## Calculated volume per atom, density of states near the Fermi level and formation energy of crystals of space group P-6m2

The table lists the volume per atom, density of states near the Fermi level and formation energy of 11 crystals of space group P-6m2, calculated with PBE+D3(BJ) in VASP 6.6.1. No calculation lies behind the mean atomic mass. The formula fixes it.

```
crystal,volume per atom (Å³),mean atomic mass (u),DOS within 0.2 eV of the Fermi level (states/eV per atom),formation energy (eV/atom)
VWTe2S2,20.14,92,0.4,-0.54
HgSiN2,14.60,64,0.5,1.17
ReMoS4,17.00,68,0.6,-0.69
TaMoSb2Cl2,20.68,99,0.6,-0.33
TaMoAs2Cl2,18.46,83,0.6,-0.43
WMoN2Cl2,13.60,63,0.7,0.10
ScNbSb2Cl2,22.18,75,0.8,-0.65
WPBr,17.76,98,0.8,0.12
ReMoP2Cl2,16.47,69,0.9,0.18
NbInS4,20.11,56,1.0,-0.59
YNbSe4,23.83,83,1.1,-0.90
```

Volume per atom ranges from 13.60 Å³ for WMoN2Cl2 to 23.83 Å³ for YNbSe4. Formation energy and volume per atom tend to move in opposite directions in this table. Compare TaMoSb2Cl2 with ReMoS4: formation energy -0.33 eV/atom against -0.69 eV/atom, volume per atom 20.68 Å³ against 17.00 Å³. The formation energy of TaMoSb2Cl2 is higher, yet its volume per atom is larger. The 3 crystals that contain niobium have a mean volume per atom of 22.04 Å³, the others one of 17.34 Å³.